Poisson's ratio and birefringence for a set of crystals of space group P6_3/mmc

The table below lists the Poisson's ratio and birefringence of 9 crystals of space group P6_3/mmc, all calculated with PBEsol in VASP.

```json
[
  {"crystal": "KMgBO3", "Poisson's ratio": 0.32, "birefringence, extraordinary less ordinary index": -0.07},
  {"crystal": "CaTe", "Poisson's ratio": 0.39, "birefringence, extraordinary less ordinary index": 0.28},
  {"crystal": "CsCl", "Poisson's ratio": 0.39, "birefringence, extraordinary less ordinary index": 0.05},
  {"crystal": "KLiTe", "Poisson's ratio": 0.21, "birefringence, extraordinary less ordinary index": -0.01},
  {"crystal": "ScAgO2", "Poisson's ratio": 0.37, "birefringence, extraordinary less ordinary index": -0.13},
  {"crystal": "CsLiS", "Poisson's ratio": 0.23, "birefringence, extraordinary less ordinary index": 0.14},
  {"crystal": "LiAlC", "Poisson's ratio": 0.22, "birefringence, extraordinary less ordinary index": 0.50},
  {"crystal": "AlAgO2", "Poisson's ratio": 0.33, "birefringence, extraordinary less ordinary index": -0.17},
  {"crystal": "AlN", "Poisson's ratio": 0.26, "birefringence, extraordinary less ordinary index": 0.10}
]
```

Here, Poisson's ratio and birefringence vary without any clear connection between them. Taken on their own, the 3 crystals that contain lithium give a mean Poisson's ratio of 0.22, against 0.34 for the rest.